For 17 crystals of space group C2/m, degree of spin polarisation near the Fermi level, formation energy and volume per atom were calculated with PBEsol in the unnamed code and are tabulated below.

| crystal | degree of spin polarisation (%) | formation energy (eV/atom) | volume per atom (Å³) |
|---|---|---|---|
| EuGaO3 | 100.00 | -2.439 | 13.735 |
| Ba3IrO6 | 73.76 | -2.083 | 16.412 |
| Hf2NbVN4 | 3.19 | -1.499 | 10.512 |
| CoNi2Pt | 69.88 | -0.027 | 11.753 |
| FePd | 59.44 | -0.017 | 13.217 |
| FeCo2Ni2 | 67.68 | 0.004 | 10.562 |
| CoPt2Rh | 13.69 | 0.014 | 13.743 |
| Fe2Ni | 9.14 | 0.026 | 10.855 |
| Fe2Co4Ni | 62.27 | 0.033 | 10.664 |
| NiPd | 76.65 | 0.039 | 12.614 |
| Ni5Pd | 79.22 | 0.040 | 11.178 |
| CoNi2Rh | 46.53 | 0.051 | 11.361 |
| Mn2Fe2Co | 15.22 | 0.086 | 10.723 |
| CoPd2Rh | 32.06 | 0.117 | 13.495 |
| CoW7 | 15.91 | 0.124 | 15.169 |
| CoAu2Rh | 60.26 | 0.269 | 14.718 |
| CoCuAg2 | 68.32 | 0.341 | 13.958 |

Among these crystals, EuGaO3 shows the highest degree of spin polarisation near the Fermi level and Hf2NbVN4 the lowest, with 100.00 % and 3.19 %. Sorting by volume per atom reveals no consistent pattern in the degree of spin polarisation near the Fermi level. FeCo2Ni2 and Mn2Fe2Co have nearly the same volume per atom (10.562 Å³ and 10.723 Å³) but clearly different degrees of spin polarisation near the Fermi level (67.68 % and 15.22 %).